**Crystals of space group R-3m: densities of states near the Fermi level**

For 10 crystals of space group R-3m, the densities of states near the Fermi level were calculated with PBE, using FLEUR, and are collected in the table that follows. It should be mentioned that the crystal structures had been relaxed with PBEsol before these values were calculated. Unlike the other columns, the mean atomic mass is not calculated but obtained from the formula of each crystal.

| crystal | mean atomic mass (u) | DOS within 0.2 eV of the Fermi level (states/eV per atom) |
|---|---|---|
| Ti5C2N3 | 31 | 0.3 |
| CoNiSi2Ge2 | 53 | 0.2 |
| FeNi | 57 | 0.9 |
| FePd | 81 | 0.8 |
| Ta2NbW2C5 | 88 | 0.3 |
| FePt | 125 | 0.7 |
| NiAu | 128 | 1.2 |
| CuPt | 129 | 0.4 |
| Hg2TeS | 140 | 0.5 |
| HgPbTe2 | 166 | 0.3 |

The density of states near the Fermi level ranges from 0.2 states/eV per atom for CoNiSi2Ge2 to 1.2 states/eV per atom for NiAu. No consistent connection between the density of states near the Fermi level and the mean atomic mass can be discerned in these data.

The series FeNi 0.9 states/eV per atom, FePd 0.8 states/eV per atom, FePt 0.7 states/eV per atom differs only in one element, taken from successive rows of the same group. Along it, the density of states near the Fermi level decreases throughout. The mean density of states near the Fermi level is 0.8 states/eV per atom among the 3 crystals that contain iron and 0.5 states/eV per atom among the rest.